The table below lists the density and volume per atom of 13 crystals that contain tin, calculated with PET-OMat-S in UPET. The column with the mean atomic mass is derived from the formula, not from the calculated results.

| crystal | density (g/cm³) | mean atomic mass (u) | volume per atom (Å³) |
|---|---|---|---|
| Al13Co2Sn (Amm2) | 3.791 | 36.7 | 16.1 |
| Si3SnC2 (I-4m2) | 4.078 | 37.8 | 15.4 |
| Co2SnO4 (Imma) | 5.920 | 42.9 | 12.0 |
| Na9Sn4 (Cmcm) | 3.013 | 52.4 | 28.9 |
| Sc3SnB (Pm-3m) | 4.349 | 52.9 | 20.2 |
| SiSn (I-4m2) | 5.548 | 73.4 | 22.0 |
| Sn2PbC3 (P3m1) | 7.716 | 80.1 | 17.2 |
| Cu5AgSn2 (Pmm2) | 8.965 | 82.9 | 15.4 |
| ZnCdSn3Se5 (Cm) | 5.899 | 92.9 | 26.1 |
| Cu2Sn3 (P6_3/mmc) | 7.582 | 96.6 | 21.2 |
| GeSnSb2Te5 (Cm) | 5.881 | 119.2 | 33.7 |
| HgSnSe (Cmme) | 7.538 | 132.8 | 29.2 |
| PtSn4 (Ccce) | 8.957 | 134.0 | 24.8 |

Of all entries, Cu5AgSn2 has the highest density, at 8.965 g/cm³, while Na9Sn4 has the lowest density, at 3.013 g/cm³. A higher mean atomic mass mostly goes together with a higher density in this table. An exception is found for GeSnSb2Te5 and Sn2PbC3: GeSnSb2Te5 has the higher mean atomic mass of the two (119.2 u against 80.1 u), yet its density is lower (5.881 g/cm³ against 7.716 g/cm³). That GeSnSb2Te5 is less dense than Sn2PbC3 despite its heavier atoms comes down to volume. Each atom of GeSnSb2Te5 occupies 33.7 Å³, each atom of Sn2PbC3 only 17.2 Å³, and since density is mean atomic mass over volume per atom, this difference decides the result.